# Calculated lattice parameter a, maximum zone-centre phonon frequency without LO shift, elastic constant C13 and elastic constant C33 for crystals of space group P4mm that contain germanium

Calculations with PET-OMAD-S in UPET 0.3.1 gave the lattice parameter a, maximum zone-centre phonon frequency without LO shift, elastic constant C13 and elastic constant C33 of 11 crystals of space group P4mm that contain germanium, which are collected in the table. The calculations do not establish that every one of these crystals can be produced. Some of them exist only on paper.

| crystal | a (Å) | max. phonon at Γ, no LO shift (cm⁻¹) | C13 (GPa) | C33 (GPa) |
|---|---|---|---|---|
| W3MoSi5Ge3 | 3.24 | 423.25 | 95.37 | 450.19 |
| WMoSi2Ge2 | 3.25 | 366.74 | 94.19 | 430.93 |
| Ti2Ge2SeS | 3.53 | 318.02 | 64.44 | 202.24 |
| TiTaV2Ge2 | 3.56 | 319.42 | 103.35 | 328.01 |
| HfTaV2Ge2 | 3.61 | 309.12 | 101.92 | 329.62 |
| ZrTaV2Ge2 | 3.62 | 305.43 | 101.03 | 315.90 |
| Hf2Ge2SeS | 3.63 | 255.26 | 74.14 | 212.51 |
| Zr2Ge2SeS | 3.64 | 263.71 | 67.39 | 195.55 |
| Mg2ZnGeS4 | 3.66 | 284.72 | 38.07 | 146.33 |
| KNaAl2Ge2 | 4.20 | 314.55 | 13.30 | 21.35 |
| CaSc2Ge2 | 4.81 | 312.78 | 31.29 | 45.10 |

The data indicate that a lower elastic constant C33 is usually found alongside a larger lattice parameter a. An exception is found in HfTaV2Ge2 and Ti2Ge2SeS: the lattice parameter a of HfTaV2Ge2 is larger (3.61 Å against 3.53 Å), but its elastic constant C33 of 329.62 GPa is higher than the 202.24 GPa of Ti2Ge2SeS.